Here are 6 films with (100) faces that contain iodine, each with its surface energy and mean nearest-neighbour distance as calculated using MACE-MPA-0 in MACE 0.3.16.

| crystal | crystal structure | film | surface energy (J/m²) | mean nearest-neighbour distance (Å) |
|---|---|---|---|---|
| RbAuI3(100) | C2/m | 17.6 Å | 0.090 | 2.8888 |
| SrBiIO2(100) | Cmcm | 8.8 Å | 0.869 | 2.4912 |
| K4I2O(100) | I4/mmm | 8.0 Å | 0.198 | 2.8708 |
| MgScSe2I(100) | I-4m2 | 6.4 Å | 0.374 | 2.6445 |
| Ni2PI(100) | Pmn2_1 | 5.2 Å | 0.201 | 2.2739 |
| SrI2(100) | Pnma | 6.3 Å | 0.050 | 3.3341 |

Where the surface energy is higher, the mean nearest-neighbour distance is usually smaller. The trend is not without exceptions. The surface energy of SrBiIO2(100) is higher than that of Ni2PI(100), 0.869 J/m² compared with 0.201 J/m², but the mean nearest-neighbour distance of SrBiIO2(100) is larger: 2.4912 Å against 2.2739 Å. The surface energy of K4I2O(100) (0.198 J/m²) is close to that of Ni2PI(100) (0.201 J/m²), but the mean nearest-neighbour distance is not: 2.8708 Å for K4I2O(100), 2.2739 Å for Ni2PI(100).